The Poisson's ratio, Young's modulus and longitudinal speed of sound of crystals that contain cadmium

The following table presents calculated values of the Poisson's ratio, Young's modulus and longitudinal speed of sound for 6 crystals that contain cadmium. The calculations were performed in SIESTA 5.4.2 with revPBE+D3(BJ).

| crystal | Poisson's ratio | Young's modulus (GPa) | longitudinal speed of sound (km/s) |
|---|---|---|---|
| CdTe (wurtzite) | 0.397 | 28 | 3.159 |
| ZnCd2Te2Se (P3m1) | 0.388 | 33 | 3.357 |
| CdSe (wurtzite) | 0.410 | 28 | 3.442 |
| Cd3Se2S (I-4m2) | 0.396 | 33 | 3.616 |
| CsKCd2Cl6 (Fm-3m) | 0.286 | 41 | 3.902 |
| CdS (wurtzite) | 0.403 | 34 | 3.926 |

On the whole, the Young's modulus is higher where the longitudinal speed of sound is higher. Compared with ZnCd2Te2Se, CdSe has the higher longitudinal speed of sound (3.442 km/s against 3.357 km/s) and nevertheless the lower Young's modulus (28 GPa against 33 GPa), contrary to the tendency.